# Calculated density of states near the Fermi level and change in volume per atom for point defects in crystals that contain indium

We calculated the density of states near the Fermi level and change in volume per atom of 11 point defects in crystals that contain indium with PBEsol, using the unnamed plane-wave code. The results are shown in the table below.

```
crystal    crystal structure                      defect  DOS within 0.4 eV of the Fermi level (states/eV per atom)  change in volume (%)
ScInSe2                  R3m  As-doped, cell of 52 atoms                                                       0.09                −0.395
In                    I4/mmm  Ni-doped, cell of 32 atoms                                                       0.46                −1.560
InAgSe2                 R-3m                    12.5% Bi                                                       0.34                 3.420
In4CuAg                 I422                      25% Mg                                                       0.37                 1.074
In2Au           antifluorite  Ag-doped, cell of 24 atoms                                                       0.34                −0.915
In4Ag3                  Amm2                    6.25% Cd                                                       0.33                −0.614
LiIn3             Cu3Au type  Ga-doped, cell of 32 atoms                                                       0.36                −1.122
Th3In5                  Cmcm  Cd-doped, cell of 32 atoms                                                       0.56                −0.127
InRh               CsCl type                    6.25% Ni                                                       0.52                −0.353
GaIn2AsN2               Imm2  Se-doped, cell of 30 atoms                                                       0.13                 4.559
InSb                    Cmcm   P-doped, cell of 24 atoms                                                       0.36                −1.780
```

In this table, the density of states near the Fermi level and the change in volume per atom do not seem to be related in any clear way. Among these crystals, the change in volume per atom is largest for Se-doped GaIn2AsN2, where it reaches 4.559 %. It is smallest for P-doped InSb, at −1.780 %.